## Crystals that contain oxygen: bulk modulus, maximum zone-centre phonon frequency without LO shift and Young's modulus

In the following table I have gathered the bulk modulus, maximum zone-centre phonon frequency without LO shift and Young's modulus of 8 crystals that contain oxygen, which were obtained from SevenNet-l3i5 calculations carried out in SevenNet 0.13.0.

| crystal | structure | bulk modulus (GPa) | max. phonon at Γ, no LO shift (cm⁻¹) | Young's modulus (GPa) |
|---|---|---|---|---|
| HfNbRu2O8 | P2/m | 234 | 746.16 | 204 |
| TiIrO4 | Cmmm | 233 | 730.30 | 209 |
| ZnCuO2 | P4/mmm | 168 | 706.60 | 144 |
| BaSrTa2O6 | Fm-3m | 183 | 698.74 | 187 |
| Mg6ZnO7 | C2/m | 143 | 590.90 | 228 |
| BaPd4O8 | R-3m | 69 | 541.32 | 82 |
| SrCa3O4 | R-3m | 96 | 476.49 | 156 |
| Sn2CO | R-3m | 111 | 375.72 | 43 |

At 746.16 cm⁻¹, the maximum zone-centre phonon frequency without LO shift of HfNbRu2O8 is the highest in the table, whereas Sn2CO has the lowest maximum zone-centre phonon frequency without LO shift, with 375.72 cm⁻¹. In most cases, the crystals with a higher maximum zone-centre phonon frequency without LO shift are also the ones whose bulk modulus is higher, so the two properties tend to rise together. An example that breaks the trend is BaPd4O8, whose maximum zone-centre phonon frequency without LO shift of 541.32 cm⁻¹ is higher than the 375.72 cm⁻¹ of Sn2CO, but whose bulk modulus of 69 GPa is lower than the 111 GPa of Sn2CO.